Table: mean nearest-neighbour distance and work function for films that contain copper

Here we collect 6 films that contain copper and their mean nearest-neighbour distance and work function. Every value was calculated with RPBE, using SIESTA.

```
crystal              crystal structure                     film  mean nearest-neighbour distance (Å)  work function (eV)
CuAuSn8(010)                      C222                   11.8 Å                                2.839                 3.8
Li7La3Cu2Bi6(10-10)                  –  12 Å, Cu at the surface                                2.830                 4.0
CuAg2Sn(100)                      Pmmn                    7.1 Å                                2.901                 4.1
NiCu4Ag(010)                        Cm                    5.5 Å                                2.563                 4.2
CuAgPd(001)                          –   9 Å, Cu at the surface                                2.643                 4.3
CuO(101)                      P4_2/mmc                    5.1 Å                                1.893                 5.5
```

- CuAg2Sn(100) comes out with the largest mean nearest-neighbour distance, at 2.901 Å, while CuO(101) has the smallest mean nearest-neighbour distance, at 1.893 Å.
- On the whole, the mean nearest-neighbour distance and the work function move in opposite directions: a larger mean nearest-neighbour distance tends to come with a smaller work function.
- CuAg2Sn(100) and CuAuSn8(010) do not follow this. The mean nearest-neighbour distance of CuAg2Sn(100) is larger (2.901 Å versus 2.839 Å), but its work function of 4.1 eV is larger than the 3.8 eV of CuAuSn8(010).